## Table of change in volume per atom, maximum gap near the Fermi level and distance to the site's neighbours for point defects in crystals that contain gallium

Below, 13 point defects in crystals that contain gallium are listed together with their change in volume per atom, maximum gap near the Fermi level and distance to the site's neighbours. All values were obtained from calculations with r2SCAN in the unnamed code.

| crystal | crystal structure | defect | change in volume (%) | max. gap near the Fermi level (eV) | mean distance to neighbours (Å) |
|---|---|---|---|---|---|
| AlGa3O6 | R3 | 4.76% Ge | 0.783 | 3.98 | 1.95 |
| AlGa2N3 | P3m1 | Ti-doped, cell of 48 atoms | 0.648 | 3.00 | 1.99 |
| GaN | zinc blende | O-doped, cell of 32 atoms | 1.338 | 1.90 | 2.03 |
| AlGa7N8 | Cm | P-doped, cell of 48 atoms | 2.679 | 2.38 | 2.21 |
| Al4GaP5 | Imm2 | Si-doped, cell of 30 atoms | −1.190 | 1.80 | 2.28 |
| Sc2GaIn2N5 | R3m | O-doped, cell of 40 atoms | −0.006 | 1.45 | 2.31 |
| GaIn2P3 | P3m1 | 4.17% Si | 0.255 | 0.95 | 2.47 |
| GaSb | zinc blende | Cu-doped, cell of 32 atoms | −1.253 | 0.41 | 2.52 |
| GaAs | wurtzite | Ag-doped, cell of 36 atoms | 0.463 | 0.68 | 2.52 |
| AlGaBAs3 | P3m1 | In-doped, cell of 54 atoms | 0.993 | 0.44 | 2.54 |
| GaCuTe2 | I-42d | Al-doped, cell of 40 atoms | 0.051 | 0.79 | 2.64 |
| GaCdSbSe | R3m | 25% Ag | −1.360 | 0.59 | 2.66 |
| SrGa2Te2Se2 | Cccm | Cl-doped, cell of 28 atoms | −0.459 | 1.40 | 2.89 |

The maximum gap near the Fermi level ranges from 0.41 eV for Cu-doped GaSb to 3.98 eV for AlGa3O6 with 4.76% Ge. Crystals with a larger maximum gap near the Fermi level tend to have a smaller distance to the site's neighbours. An exception is formed by Cl-doped SrGa2Te2Se2 and Cu-doped GaSb: Cl-doped SrGa2Te2Se2 has the larger maximum gap near the Fermi level (1.40 eV against 0.41 eV), yet its distance to the site's neighbours is larger (2.89 Å against 2.52 Å). A mean maximum gap near the Fermi level of 2.32 eV is found for the 5 crystals that contain aluminium. The others average 1.02 eV.